Results for crystals that contain manganese: density, Fermi velocity and volume per atom

Using GPAW at the r2SCAN level, we obtain the density, Fermi velocity and volume per atom of 17 crystals that contain manganese, listed in the table.

```
crystal   structure  density (g/cm³)  mean Fermi velocity (×10⁵ m/s)  volume per atom (Å³)
MnPt3    Cu3Au type           17.647                             4.5                  15.1
Mn2WSn      Heusler           12.277                             3.1                  13.9
MnAlAu2     Heusler           12.153                             9.4                  16.3
Mn2CoPt      P4/mmm           11.244                             3.9                  13.4
MnCo2Pb     Heusler           11.235                             4.0                  14.0
MnRh      CsCl type            9.334                             4.0                  14.0
MnFe3         P-6m2            9.153                             3.2                  10.1
MnAg3    Cu3Au type            9.152                             9.1                  17.2
MnCo2Sn     Heusler            9.151                             4.9                  13.2
MnFeNi         P3m1            9.075                             2.9                  10.3
MnNi2Sb     Heusler            8.899                             4.9                  13.7
MnGaCo2     Heusler            8.731                             2.3                  11.5
MnInCu2     Heusler            8.365                             8.4                  14.7
MnGaNi2     Heusler            8.337                             4.1                  12.1
MnSb      NiAs type            6.813                             5.8                  21.5
Mn2Al        I4/mmm            6.667                             2.3                  11.4
Mg2MnIn     Heusler            4.477                             7.8                  20.2
```

Sorting by volume per atom, we find that the Fermi velocity mostly rises along with it. A comparison of Mn2WSn and MnGaNi2 runs against this tendency. Mn2WSn has the larger volume per atom of the two (13.9 Å³ against 12.1 Å³), while its Fermi velocity (3.1 ×10⁵ m/s) is lower than that of MnGaNi2 (4.1 ×10⁵ m/s).